This table holds the calculated Fermi velocity, density of states near the Fermi level and mean nearest-neighbour distance of 13 crystals of two elements. The calculations were done in GPAW 26.7.0 at the MS2 level. Keep in mind that the mean atomic mass comes from the chemical formula, not from the calculations.

```
crystal  structure  mean Fermi velocity (×10⁵ m/s)  mean atomic mass (u)  DOS within 0.2 eV of the Fermi level (states/eV per atom)  mean nearest-neighbour distance (Å)
CdO      rock salt                            2.23                    64                                                      0.216                                 2.35
NbS      NiAs type                            5.60                    62                                                      0.645                                 2.52
LiO      rock salt                            2.44                    11                                                      1.288                                 2.02
LaO      rock salt                            7.39                    77                                                      0.477                                 2.56
SnSb     rock salt                           14.04                   120                                                      0.414                                 3.03
LaAg2       P6/mmm                            4.30                   118                                                      0.825                                 2.94
InPd     CsCl type                           10.80                   111                                                      0.318                                 2.81
TiN      rock salt                            7.47                    31                                                      0.401                                 2.12
PdTe     rock salt                            9.91                   117                                                      0.575                                 2.75
LiAl2     fluorite                           11.35                    20                                                      0.355                                 2.57
GaP      rock salt                            8.02                    50                                                      0.522                                 2.56
WC       NiAs type                            4.26                    98                                                      0.268                                 2.20
YAs      CsCl type                            3.81                    82                                                      0.477                                 3.08
```

The largest mean nearest-neighbour distance in the table belongs to YAs, with 3.08 Å, and the smallest to LiO, with 2.02 Å. Crystals with a larger mean nearest-neighbour distance mostly have a higher mean atomic mass as well.

LiAl2 and WC go against this tendency. With a mean nearest-neighbour distance of 2.57 Å, LiAl2 is above WC (2.20 Å), while the mean atomic mass of LiAl2, 20 u, is lower than that of WC, 98 u. A further case that runs against the tendency: YAs has a larger mean nearest-neighbour distance than PdTe (3.08 Å and 2.75 Å), and still its mean atomic mass is lower, at 82 u compared with 117 u for PdTe. Although LaO and LiAl2 are close in mean nearest-neighbour distance, at 2.56 Å and 2.57 Å, their mean atomic mass is quite different (77 u and 20 u).